Films with (100) faces: electron affinity and band gap

Quantum ESPRESSO 7.5 calculations with PBEsol supplied the electron affinity and band gap of the 9 films with (100) faces tabulated below.

| crystal | crystal structure | film | electron affinity (eV) | band gap (eV) |
|---|---|---|---|---|
| TiSiO4(100) | Pmn2_1 | 4.2 Å | 6.04 | 0.57 |
| ScNbO4(100) | Pmn2_1 | 10.2 Å | 4.42 | 2.51 |
| Sc2AlIn2N5(100) | – | 9 Å, Al at the surface | 4.41 | 0.22 |
| TiGeO4(100) | Imm2 | 7.4 Å | 4.26 | 3.70 |
| Ga2InSb3(100) | Imm2 | 8.8 Å | 3.98 | 0.58 |
| AlGaO3(100) | C2/m | 11.8 Å | 3.91 | 3.26 |
| Pb3TeSeS(100) | I4mm | 4.4 Å | 3.55 | 1.32 |
| LaInO3(100) | Pnma | 11.9 Å | 3.54 | 2.25 |
| Sr4Sb2O(100) | I4/mmm | 9.9 Å | 2.40 | 0.42 |

The band gap gives little guide to the electron affinity here. A mean band gap of 2.12 eV holds for the 6 crystals that contain oxygen. For the remaining crystals it is 0.71 eV.